Table of substitution energy and maximum gap near the Fermi level for silicon-doped crystals

Using VASP and PBEsol, we calculated the substitution energy and maximum gap near the Fermi level for 15 silicon-doped crystals, and the table shows the results.

```
crystal	crystal structure	defect	substitution energy (eV)	max. gap near the Fermi level (eV)
C	diamond	Si-doped, cell of 54 atoms	4.3	3.685
Al4GaP5	R3m	Si-doped, cell of 30 atoms	2.4	0.960
Al2PbO4	Ama2	Si-doped, cell of 42 atoms	1.7	3.742
Al2Ga3As2P3	R3m	Si-doped, cell of 30 atoms	1.4	1.245
AlGaIn4As2P4	C222	Si-doped, cell of 24 atoms	1.4	0.458
Ga2InP3	I-4m2	Si-doped, cell of 30 atoms	1.3	1.107
GaAl3N4	P3m1	Si-doped, cell of 32 atoms	0.8	3.373
ZrCoSb	half-Heusler	Si-doped, cell of 24 atoms	0.8	0.998
Al2SbP	R3m	Si-doped, cell of 28 atoms	0.6	0.244
P3N5	Imm2	Si-doped, cell of 32 atoms	0.5	2.530
Ag5PS4Cl2	Amm2	Si-doped, cell of 48 atoms	-0.6	1.304
Sc2GaN3	P-3m1	Si-doped, cell of 24 atoms	-0.7	0.437
SrLaGaO4	I4mm	Si-doped, cell of 35 atoms	-0.9	3.154
In2Ge2O7	C2/m	Si-doped, cell of 33 atoms	-3.4	2.165
GeO2	P4_12_12	Si-doped, cell of 24 atoms	-3.4	3.568
```

Sorting the crystals by substitution energy does not bring any clear order to their maximum gaps near the Fermi level. The 4 crystals that contain oxygen have a mean substitution energy of −1.5 eV, compared with 1.1 eV for the rest.

Defect energies here describe neutral defects, where atoms are exchanged with the pure elements.